## Single layers: minimum direct gap and energy above the bulk

We calculated the minimum direct gap and energy above the bulk of 6 single layers with PBE+D3(BJ). The runs were done in Quantum ESPRESSO 7.5. The table shows the results.

```
crystal	minimum direct gap (eV)	energy above the bulk (J/m²)
SnPb3I8	2.4	0.198
Bi2I3Br3	2.7	0.184
ZnPbTe2	1.5	0.331
HgPbTe2	0.5	0.360
CdPbTe2	1.0	0.344
Bi4Se5S	1.4	0.394
```

The energy above the bulk and the minimum direct gap tend to move in opposite directions. A higher energy above the bulk mostly goes with a smaller minimum direct gap. The tendency does not hold for Bi4Se5S and HgPbTe2. The energy above the bulk of Bi4Se5S is higher (0.394 J/m², against 0.360 J/m² for HgPbTe2). Its minimum direct gap is larger (1.4 eV, against 0.5 eV). The largest value of the minimum direct gap is 2.7 eV, for Bi2I3Br3. The smallest is 0.5 eV, for HgPbTe2. Split the table into the 3 crystals that contain tellurium and the rest. The mean minimum direct gap is 1.0 eV for the first group and 2.2 eV for the second.